The table below lists the density, minimum direct gap and effective electron mass of 8 crystals of space group P3m1 that contain sulfur, all calculated with r2SCAN in VASP 6.6.1.

| crystal | density (g/cm³) | minimum direct gap (eV) | electron mass (mₑ) |
|---|---|---|---|
| Cd4Pb2Se3S3 | 5.48 | 1.67 | 0.34 |
| MgCdSnS3 | 4.65 | 1.54 | 0.29 |
| Mg3TeSeS | 3.17 | 2.11 | 0.25 |
| MgZn3Te2S2 | 4.53 | 1.02 | 0.18 |
| Zn3CdSeS3 | 4.62 | 1.98 | 0.17 |
| BeCd5Se3S3 | 4.95 | 1.23 | 0.15 |
| Cd4TeSe2S | 5.39 | 0.47 | 0.10 |
| ZnHg2S3 | 6.54 | 0.37 | 0.06 |

In most rows, minimum direct gap and effective electron mass move together: a larger minimum direct gap usually comes with a larger effective electron mass. The rule does not hold for every pair. Mg3TeSeS has a larger minimum direct gap than Cd4Pb2Se3S3 (2.11 eV against 1.67 eV), yet a smaller effective electron mass (0.25 mₑ against 0.34 mₑ).